**Computed effective hole mass and minimum direct gap of crystals that contain gallium**

The table below lists the effective hole mass and minimum direct gap of 11 crystals that contain gallium, calculated with PBEsol in VASP. No conclusion was drawn on whether all listed crystals could be made, since calculations of this kind did not address that, and some were hypothetical.

| crystal | structure | hole mass (mₑ) | minimum direct gap (eV) |
|---|---|---|---|
| YAl2Ga5O12 | R3 | 3.11 | 3.25 |
| Mg4Ga2O7 | P6_3/mmc | 2.58 | 2.72 |
| ScAlGa2N4 | P-42m | 1.61 | 2.89 |
| GaTlBi2O6 | P-6m2 | 1.43 | 1.92 |
| ScAlGa2N4 | R3m | 0.68 | 1.95 |
| Sc2Al2GaN5 | R-3m | 0.57 | 1.51 |
| AlGa7N8 | Cm | 0.53 | 2.13 |
| Y2Sc2GaN5 | C2/m | 0.47 | 1.19 |
| Al3GaIn3P7 | R3m | 0.29 | 0.93 |
| Al2GaSbP2 | Imm2 | 0.23 | 0.67 |
| Ga6AsP5 | C222 | 0.19 | 1.39 |

In most cases, the crystals with the larger effective hole mass also showed the larger minimum direct gap. Against the tendency, GaTlBi2O6 shows a larger effective hole mass than AlGa7N8 (1.43 mₑ vs. 0.53 mₑ), while its minimum direct gap is smaller (1.92 eV vs. 2.13 eV). The mean effective hole mass was 2.37 mₑ among the 3 crystals that contain oxygen and 0.57 mₑ among the rest.